I ran 18 crystals that contain magnesium through the unnamed code at the PBE level. The table gives their volume per atom and density. The mean atomic mass is not a result of the runs. It comes from the formula.

| crystal | structure | volume per atom (Å³) | density (g/cm³) | mean atomic mass (u) |
|---|---|---|---|---|
| MgCd5Te6 | P3m1 | 35.94 | 5.2 | 113 |
| MgH2 | Cmce | 9.11 | 1.6 | 9 |
| MgI | wurtzite | 36.86 | 3.4 | 76 |
| NaMg2Si2 | P4/mmm | 28.43 | 1.5 | 26 |
| MgRe | Fd-3m | 15.59 | 11.2 | 105 |
| Mg2O5 | P6/mmm | 17.00 | 1.8 | 18 |
| MgO5 | F-43m | 17.46 | 1.7 | 17 |
| Mg3CdSe4 | P-4m2 | 27.62 | 3.8 | 63 |
| MgSiH2O4 | Pm | 7.48 | 3.3 | 15 |
| MgS | rock salt | 17.88 | 2.6 | 28 |
| MgF3 | R-3m | 10.64 | 3.2 | 20 |
| Mg2Cl | I4/mmm | 23.75 | 2.0 | 28 |
| BaMg2N2 | P6/mmm | 32.22 | 2.2 | 43 |
| Mg2Be | I4_1/amd | 20.35 | 1.6 | 19 |
| MgVS3 | cubic perovskite | 19.42 | 2.9 | 34 |
| CaMg6V | Amm2 | 23.83 | 2.1 | 30 |
| Mg8O7 | Fm-3m | 10.42 | 3.3 | 20 |
| MgC | Immm | 11.97 | 2.5 | 18 |

MgI has the largest volume per atom, at 36.86 Å³. MgSiH2O4 has the smallest, at 7.48 Å³. If you sort by mean atomic mass, the volume per atom mostly rises along with it. A higher mean atomic mass tends to mean a larger volume per atom. Compare MgRe with NaMg2Si2. MgRe has a higher mean atomic mass (105 u against 26 u). Its volume per atom, though, is smaller: 15.59 Å³ against 28.43 Å³. Another case is Mg8O7 against MgO5. With 20 u against 17 u, Mg8O7 has the higher mean atomic mass. Even so, its volume per atom is smaller: 10.42 Å³ for Mg8O7 and 17.46 Å³ for MgO5.